12 crystals that contain arsenic. Columns: Fermi velocity and density of states near the Fermi level. Values calculated with LDA (VWN), run in FLEUR MaX-R8.1. Geometry from a prior relaxation with PBEsol. Note on mean atomic mass: derived from the formula only.

```
crystal	mean Fermi velocity (×10⁵ m/s)	DOS within 0.2 eV of the Fermi level (states/eV per atom)	mean atomic mass (u)
SnAs (I4mm)	13.125	0.273	97
InAs (rock salt)	8.599	0.570	95
AlAs (rock salt)	7.399	0.406	51
GaSbAs2 (R3m)	6.917	0.217	85
WAs2 (I4/mmm)	5.684	0.651	111
CoAs (NiAs type)	4.810	0.634	67
WAs (I4_1md)	4.053	0.635	129
FeAs (NiAs type)	3.220	0.936	65
MnAs (NiAs type)	3.168	0.835	65
CrAs (NiAs type)	3.117	0.714	63
NiAgAsCl (R3m)	2.894	0.653	69
DyAs (rock salt)	0.246	7.531	119
```

Crystals with a higher Fermi velocity mostly have a lower density of states near the Fermi level. FeAs and NiAgAsCl go against the trend. Fermi velocity: 3.220 ×10⁵ m/s and 2.894 ×10⁵ m/s. Density of states near the Fermi level: 0.936 states/eV per atom and 0.653 states/eV per atom, so the density of states near the Fermi level of FeAs is higher. Another exception: the Fermi velocity of InAs is higher than that of GaSbAs2 (8.599 ×10⁵ m/s vs. 6.917 ×10⁵ m/s), yet the density of states near the Fermi level of InAs is higher (0.570 states/eV per atom vs. 0.217 states/eV per atom). Range of Fermi velocity: from 0.246 ×10⁵ m/s for DyAs to 13.125 ×10⁵ m/s for SnAs.